# Results for films that contain antimony: band gap, electron affinity and ionisation energy

The table lists band gap, electron affinity and ionisation energy for 11 films that contain antimony. All values were calculated with RPBE in GPAW. The crystal structures were relaxed beforehand with PBEsol.

| crystal | crystal structure | film | band gap (eV) | electron affinity (eV) | ionisation energy (eV) |
|---|---|---|---|---|---|
| Al2Ga4SbAsP4(11-20) | – | 8 Å, As at the surface | 1.0 | 4.059 | 5.10 |
| Al2SbP(110) | – | 9 Å, P at the surface | 0.8 | 4.077 | 4.92 |
| AlGa2Sb2P(11-20) | P3m1 | 6.3 Å | 0.2 | 4.722 | 4.88 |
| B2SbAs(11-20) | R3m | 3.5 Å | 1.1 | 3.709 | 4.84 |
| Al2SbAs(110) | – | 9 Å, As at the surface | 0.9 | 3.933 | 4.80 |
| In2SbP(11-20) | P3m1 | 6.6 Å | 0.7 | 4.042 | 4.79 |
| GaInSbP(11-20) | R3m | 8.4 Å | 0.9 | 3.795 | 4.73 |
| Ga4Sb2AsP(010) | Cm | 8.3 Å | 0.9 | 3.687 | 4.61 |
| AlSb(110) | – | 9 Å, Sb at the surface | 0.7 | 3.857 | 4.60 |
| AlGa2Sb3(010) | Imm2 | 13.0 Å | 0.6 | 3.725 | 4.37 |
| Na3Sb(10-11) | P6_3/mmc | 8.3 Å | 0.4 | 2.282 | 2.69 |

For AlGa2Sb2P(11-20) the electron affinity is 4.722 eV, the largest value here. For Na3Sb(10-11) it is 2.282 eV, the smallest value. In most cases, the crystal with the larger electron affinity also has the higher ionisation energy. AlSb(110) and B2SbAs(11-20) go against this tendency. AlSb(110) has the larger electron affinity of the two (3.857 eV against 3.709 eV). Yet its ionisation energy is lower: 4.60 eV against 4.84 eV. AlGa2Sb2P(11-20) and Al2Ga4SbAsP4(11-20) also break the trend. The electron affinity is larger for AlGa2Sb2P(11-20): 4.722 eV against 4.059 eV. The ionisation energy of AlGa2Sb2P(11-20) is nevertheless lower than that of Al2Ga4SbAsP4(11-20), at 4.88 eV against 5.10 eV.